Calculated density and formation energy are given for 9 crystals of space group I4/mmm that contain nickel. The calculations were done with SevenNet-0 in SevenNet.

| crystal | density (g/cm³) | formation energy (eV/atom) |
|---|---|---|
| TlNi2S2 | 6.923 | −0.34 |
| EuNi2As2 | 8.155 | −0.74 |
| LuGa2Ni2C | 8.435 | −0.19 |
| VNi3 | 8.442 | −0.25 |
| HfNi2Si2 | 8.602 | −0.78 |
| FeNi3 | 8.728 | −0.05 |
| InCo2Ni | 9.127 | 0.13 |
| Co2NiPt | 12.660 | −0.06 |
| Ni5Au3 | 13.392 | 0.14 |

At the top of the range in formation energy stands Ni5Au3, with 0.14 eV/atom. At the bottom stands HfNi2Si2, with −0.78 eV/atom. In most cases, a higher formation energy goes with a higher density. Exceptions may occur. TlNi2S2 is an exception. Its formation energy is higher than that of HfNi2Si2 (−0.34 eV/atom against −0.78 eV/atom). Yet its density, 6.923 g/cm³, is lower than that of HfNi2Si2, 8.602 g/cm³.